### Density of states near the Fermi level and mean nearest-neighbour distance of crystals of two elements

For 12 crystals of two elements, the density of states near the Fermi level and mean nearest-neighbour distance were calculated with PBEsol in GPAW, and the results are collected below.

| crystal | structure | DOS within 0.2 eV of the Fermi level (states/eV per atom) | mean nearest-neighbour distance (Å) |
|---|---|---|---|
| WP | I4_1md | 0.53 | 2.45 |
| In2Cd | I4/mmm | 0.41 | 3.15 |
| Co3Mo | Cu3Au type | 0.86 | 2.51 |
| NaS | rock salt | 1.79 | 2.80 |
| Al5Cu | P4/mmm | 0.37 | 2.71 |
| InNi | R-3m | 0.49 | 2.65 |
| PbC | R-3m | 0.34 | 1.89 |
| MoGe | P2_13 | 0.73 | 2.48 |
| CuSe2 | Pnnm | 0.48 | 2.42 |
| YZn | CsCl type | 1.15 | 3.05 |
| In7Bi | P-6m2 | 0.52 | 3.29 |
| Ag2Sb | R-3m | 0.29 | 2.86 |

Of the crystals in the table, NaS has the highest density of states near the Fermi level, at 1.79 states/eV per atom, while Ag2Sb has the lowest, at 0.29 states/eV per atom. In this table, the density of states near the Fermi level and the mean nearest-neighbour distance show no clear relation to each other.